Density and Fermi velocity in crystals of two elements

Below are density and Fermi velocity for 11 crystals of two elements. The values come from HSE06 calculations run in VASP 6.6.1.

| crystal | structure | density (g/cm³) | mean Fermi velocity (×10⁵ m/s) |
|---|---|---|---|
| AlTe | rock salt | 5.236 | 11.08 |
| CuPd | CsCl type | 10.444 | 10.44 |
| ZnTe | rock salt | 6.794 | 6.52 |
| AuPd | CsCl type | 15.408 | 6.96 |
| AlPd3 | Cu3Au type | 9.880 | 5.78 |
| CdO | CsCl type | 8.777 | 1.40 |
| Ni3Sn | Cu3Au type | 9.787 | 3.50 |
| PdTe | rock salt | 9.146 | 11.91 |
| AgRu | CsCl type | 11.428 | 6.67 |
| YO | rock salt | 6.406 | 10.19 |
| TiP | rock salt | 4.344 | 7.39 |

In this table, density and Fermi velocity show no clear relation. Split the table into the 5 crystals that have the rock-salt structure and the rest. The mean density is 6.385 g/cm³ in the first group and 10.954 g/cm³ in the second.